### Computed mean nearest-neighbour distance and surface energy for films that contain cadmium

The table below lists the mean nearest-neighbour distance and surface energy of 17 films that contain cadmium, calculated at the PET-MAD-S 1.6 level with UPET.

| crystal | crystal structure | film | mean nearest-neighbour distance (Å) | surface energy (J/m²) |
|---|---|---|---|---|
| V2Cd2O7(110) | C2/m | 11.1 Å | 1.797 | 0.54 |
| Cd2HgF6(100) | Immm | 7.7 Å | 2.294 | 0.63 |
| CdZnS2(11-20) | P3m1 | 8.0 Å | 2.336 | 0.38 |
| Zn2CdSeS2(100) | I-4m2 | 7.9 Å | 2.349 | 0.45 |
| ZnCdSeS(11-20) | R3m | 8.1 Å | 2.369 | 0.43 |
| CdS(10-10) | wurtzite | 3.6 Å | 2.454 | 0.35 |
| Zn4CdTe4S(100) | Imm2 | 6.5 Å | 2.501 | 0.38 |
| Cd2SeS(11-20) | P3m1 | 6.3 Å | 2.516 | 0.40 |
| Cd2HgTeS2(11-20) | P3m1 | 4.3 Å | 2.520 | 0.22 |
| CdSe(10-10) | wurtzite | 3.8 Å | 2.573 | 0.29 |
| Cd2PI(11-20) | P3m1 | 8.7 Å | 2.576 | 0.27 |
| CdPbS2(11-20) | R-3m | 8.0 Å | 2.582 | 0.37 |
| Cd3Te2S(100) | I-4m2 | 9.1 Å | 2.653 | 0.29 |
| Cd2TeSe(100) | P4/nmm | 4.2 Å | 2.679 | 0.29 |
| CaZnCdSb2(11-20) | P3m1 | 9.1 Å | 2.816 | 0.57 |
| SrCaCd4Sb4(010) | C2/m | 4.7 Å | 2.900 | 0.52 |
| CdAu3(111) | Cu3Au type | 9.7 Å | 2.942 | 0.77 |

Among the crystals in the table, CdAu3(111) has the highest surface energy (0.77 J/m²), whereas Cd2HgTeS2(11-20) has the lowest (0.22 J/m²). In this set of crystals, knowing the mean nearest-neighbour distance gives little indication of the surface energy.